The table lists the substitution energy, distance to the site's neighbours, gap between filled and empty levels and maximum atomic spin moment of 6 iridium-doped crystals, which I calculated with HSE06 in the unnamed plane-wave code.

| crystal | crystal structure | defect | substitution energy (eV) | mean distance to neighbours (Å) | gap between filled and empty levels (eV) | max. spin moment of an atom (μB) |
|---|---|---|---|---|---|---|
| TaNO | C2/m | Ir-doped, cell of 36 atoms | 8.0 | 2.00 | 1.67 | 0.8 |
| Si3N4 | P6_3/m | Ir-doped, cell of 42 atoms | 7.7 | 1.96 | 1.74 | 0.4 |
| SnS | Pnma | Ir-doped, cell of 32 atoms | 2.0 | 2.38 | 0.93 | 0.5 |
| LiLa2FeO6 | R-3 | Ir-doped, cell of 40 atoms | 1.5 | 1.94 | 1.37 | 2.7 |
| SiO2 | P3_221 | Ir-doped, cell of 27 atoms | 10.1 | 1.88 | 2.37 | 0.5 |
| Si2N2O | Cmc2_1 | Ir-doped, cell of 60 atoms | 8.4 | 1.93 | 2.18 | 0.4 |

Ir-doped SiO2 has the highest substitution energy in the table (10.1 eV), and Ir-doped LiLa2FeO6 has the lowest substitution energy (1.5 eV). The gap between filled and empty levels and the substitution energy tend to go together: a larger gap between filled and empty levels mostly comes with a higher substitution energy.

Compared with Ir-doped TaNO, Ir-doped Si3N4 has a larger gap between filled and empty levels (1.74 eV against 1.67 eV) and still a substitution energy that is lower (7.7 eV against 8.0 eV). Split by whether they contain silicon, the crystals give mean substitution energies of 8.7 eV (the 3 that do) and 3.8 eV (the rest). All defects are neutral. Their energies are for atoms exchanged with the pure elements.